### Point defects in crystals that contain zinc and their substitution energy and maximum gap near the Fermi level

For 7 point defects in crystals that contain zinc, we compute the substitution energy and maximum gap near the Fermi level with r2SCAN, using the unnamed plane-wave code, and collect the results in the table below.

| crystal | crystal structure | defect | substitution energy (eV) | max. gap near the Fermi level (eV) |
|---|---|---|---|---|
| ZnAg2I4 | Pmn2_1 | Li-doped, cell of 28 atoms | -0.18 | 2.7 |
| Zn3Ga2Se6 | R3 | Li-doped, cell of 33 atoms | 0.25 | 1.7 |
| Mg2ZnCdO4 | Pmm2 | B-doped, cell of 32 atoms | 0.96 | 1.6 |
| Mg3Zn2CdO6 | P31m | Li-doped, cell of 36 atoms | 1.20 | 2.2 |
| Zn3AlInO6 | R3m | Tl-doped, cell of 44 atoms | 3.04 | 1.1 |
| ZnMoO4 | P2/c | Ag-doped, cell of 24 atoms | 3.70 | 1.2 |
| Cu2ZnSnS4 | I-4 | Se-doped, cell of 32 atoms | 3.71 | 0.3 |

The highest substitution energy we find is that of Se-doped Cu2ZnSnS4, 3.71 eV, and the lowest substitution energy is that of Li-doped ZnAg2I4, -0.18 eV. The substitution energy and the maximum gap near the Fermi level mostly move in opposite directions: a higher substitution energy usually comes with a smaller maximum gap near the Fermi level. The trend breaks for Li-doped Mg3Zn2CdO6 and Li-doped Zn3Ga2Se6. Although the substitution energy of Li-doped Mg3Zn2CdO6 is higher (1.20 eV, compared with 0.25 eV for Li-doped Zn3Ga2Se6), the maximum gap near the Fermi level of Li-doped Mg3Zn2CdO6 is larger (2.2 eV, compared with 1.7 eV).

The defect energies assume neutral defects and atoms exchanged with the pure elements.